# Computed mean nearest-neighbour distance, density and band gap of crystals of space group P-3m1

This table gives the mean nearest-neighbour distance, density and band gap of 11 crystals of space group P-3m1. The values come from PBEsol+D3 calculations run in SIESTA. Unlike the other columns, the mean atomic mass is fixed by the formula. Band gaps from PBEsol+D3 are usually too small compared with measurement.

\begin{tabular}{lrrrr}
\hline
crystal & mean atomic mass (u) & mean nearest-neighbour distance (Å) & density (g/cm³) & band gap (eV) \\
\hline
BiSe & 143.98 & 2.93 & 8.3 & 0.00 \\
Cs3BrCl2 & 91.59 & 3.47 & 3.6 & 4.68 \\
BaCd2P2 & 84.82 & 2.74 & 5.8 & 0.89 \\
La2SO2 & 68.38 & 2.52 & 5.9 & 2.97 \\
Rb3BrCl2 & 67.87 & 3.31 & 3.1 & 4.54 \\
La2O3 & 65.16 & 2.42 & 6.8 & 3.80 \\
K3BrCl2 & 44.68 & 3.16 & 2.3 & 4.69 \\
MgBe2As2 & 38.43 & 2.36 & 4.2 & 0.36 \\
Na3BrCl2 & 36.63 & 2.83 & 2.7 & 4.34 \\
MgZnO2 & 30.42 & 2.11 & 5.4 & 2.13 \\
MgB2Cl8 & 29.96 & 1.92 & 2.1 & 3.28 \\
\hline
\end{tabular}

The largest mean nearest-neighbour distance in the table belongs to Cs3BrCl2, at 3.47 Å. The smallest belongs to MgB2Cl8, at 1.92 Å. Crystals with a higher mean atomic mass mostly have a larger mean nearest-neighbour distance as well. This is a tendency, and exceptions occur. Against the trend, the mean nearest-neighbour distance of BaCd2P2 is smaller than that of K3BrCl2, at 2.74 Å against 3.16 Å. This holds although the mean atomic mass of BaCd2P2 is higher, at 84.82 u against 44.68 u.